This table contains calculated values of the elastic constant C44, elastic constant C33 and volume per atom for 7 crystals of space group P6_3/mmc. The calculations were made with rev-vdW-DF2 in VASP.

```
crystal  C44 (GPa)  C33 (GPa)  volume per atom (Å³)
GaP           2.54       16.0                24.715
TiTe2         6.04       43.0                27.432
GaSe          8.48       34.1                25.019
MoSe2        16.76       50.1                20.500
WSe2         17.17       50.0                20.614
WS2          17.48       52.3                17.982
WTe2         21.14       46.9                25.472
```

The volume per atom ranges from 17.982 Å³ for WS2 to 27.432 Å³ for TiTe2. Where the elastic constant C33 is higher, the volume per atom is usually smaller.

This does not hold for TiTe2 and GaP. The elastic constant C33 of TiTe2 is higher, 43.0 GPa against 16.0 GPa, while its volume per atom is larger, 27.432 Å³ against 24.715 Å³. For WS2 17.982 Å³, WSe2 20.614 Å³, WTe2 25.472 Å³, differing only in one element taken down a group, each step raises the volume per atom. The 3 crystals that contain tungsten have a mean volume per atom of 21.356 Å³, the others one of 24.416 Å³.